The table lists 11 crystals of four elements with their formation energy, net spin moment per atom and degree of spin polarisation near the Fermi level. We calculate all values with PBEsol in VASP.

| crystal | structure | formation energy (eV/atom) | net moment per atom (μB) | degree of spin polarisation (%) |
|---|---|---|---|---|
| Rb2MnAgF6 | Fm-3m | −2.3350 | 0.400 | 100.00 |
| VPbB2O6 | R-3 | −2.2069 | 0.100 | 100.00 |
| Mn3In2Re3C2 | P4mm | 0.2282 | 0.660 | 1.07 |
| RbKRhF6 | F-43m | −2.2268 | 0.111 | 99.32 |
| La2FeSnS6 | Fm-3m | −1.0252 | 0.171 | 80.99 |
| ZrTi2CrN4 | P2/m | −1.5393 | 0.170 | 1.55 |
| HfCr2CN2 | I4/mmm | −0.6042 | 0.811 | 60.14 |
| Fe2Co4GePb | P4/mmm | 0.0580 | 1.182 | 38.41 |
| Fe2Ni2CuPt3 | Pmmm | −0.1230 | 1.055 | 56.51 |
| LaCrSbO | P4/nmm | −1.5821 | 0.624 | 31.09 |
| KMnCoAs2 | I-4m2 | −0.3679 | 0.290 | 30.55 |

As a rule, a higher formation energy comes with a lower degree of spin polarisation near the Fermi level. The rule is a tendency, not a law. ZrTi2CrN4 has a formation energy of −1.5393 eV/atom and a degree of spin polarisation near the Fermi level of 1.55 %. Fe2Ni2CuPt3 has a higher formation energy, −0.1230 eV/atom. Its degree of spin polarisation near the Fermi level, 56.51 %, is nonetheless higher. This pair goes against the trend. Group the crystals. Those that contain chromium (3 of them) average 30.93 % in degree of spin polarisation near the Fermi level. The remaining ones average 63.36 %.